Minimum direct gap and effective electron mass of crystals that contain tellurium

For 7 crystals that contain tellurium I calculated minimum direct gap and effective electron mass with AM05. The runs were done in VASP, and the results are in the table. All calculations use structures relaxed previously with PBEsol. Unlike the other columns, mean atomic mass follows from the formula and was not calculated.

```
crystal   structure  minimum direct gap (eV)  mean atomic mass (u)  electron mass (mₑ)
Zn4TeS3          Cm                     0.96                    61               0.163
LuTlTe2      I4/mcm                     0.94                   159               0.259
Zn5Te3S2        R3m                     0.38                    77               0.120
TeH2O3           P1                     3.65                    30               0.875
CdPb2Te3         C2                     1.03                   152               0.212
Ge3Te2S          Cm                     0.43                    84               0.181
Cd4TeS3          Cm                     0.48                    84               0.101
```

Minimum direct gap tends to follow effective electron mass: the entries with a larger effective electron mass mostly show a larger minimum direct gap. LuTlTe2 and Zn4TeS3 do not fit the tendency. The effective electron mass of LuTlTe2 is larger (0.259 mₑ against 0.163 mₑ), while its minimum direct gap is smaller (0.94 eV against 0.96 eV). The minimum direct gap of TeH2O3 is the largest in the set (3.65 eV), and that of Zn5Te3S2 is the smallest (0.38 eV). For the 4 entries that contain sulfur, the average minimum direct gap comes to 0.56 eV, and for the remainder to 1.87 eV.